Below you'll find 17 crystals of two elements with their volume per atom and density. These are calculated values. The method was rev-vdW-DF2, run in VASP. The mean atomic mass is simply taken from the composition.

| crystal | mean atomic mass (u) | volume per atom (Å³) | density (g/cm³) |
|---|---|---|---|
| TiPd (CsCl type) | 77.14 | 15.6 | 8.2 |
| ZnO (wurtzite) | 40.69 | 12.1 | 5.6 |
| GeS (Pnma) | 52.34 | 20.8 | 4.2 |
| Au2Pb (cubic Laves) | 200.38 | 21.7 | 15.4 |
| CdS (wurtzite) | 72.23 | 25.6 | 4.7 |
| CuTe (Pmmn) | 95.57 | 22.7 | 7.0 |
| CsMg3 (Pmm2) | 51.46 | 36.8 | 2.3 |
| BeTe (zinc blende) | 68.31 | 22.5 | 5.0 |
| SnS2 (CdI2 type) | 60.94 | 23.1 | 4.4 |
| ZrSe3 (P2_1/m) | 82.03 | 23.9 | 5.7 |
| TaSe2 (CdI2 type) | 112.96 | 21.8 | 8.6 |
| TiO (P4/mmm) | 31.93 | 16.2 | 3.3 |
| GeH (P-3m1) | 36.82 | 18.0 | 3.4 |
| Hf2N (P-6m2) | 123.66 | 15.7 | 13.1 |
| ScF3 (ReO3 type) | 25.49 | 16.6 | 2.6 |
| In2Au (antifluorite) | 142.20 | 24.5 | 9.6 |
| NbRh (P4/mmm) | 97.91 | 15.6 | 10.4 |

The largest volume per atom belongs to CsMg3, with 36.8 Å³. The smallest belongs to ZnO, with 12.1 Å³. Sorting by density doesn't bring the volume per atom into any clear order. Take the mean atomic mass in u and divide it by the volume per atom in Å³. Multiply by 1.6605. That gives the density in g/cm³. With 5.6 g/cm³ and 5.7 g/cm³, ZnO and ZrSe3 are close in density. In volume per atom they are not, at 12.1 Å³ against 23.9 Å³.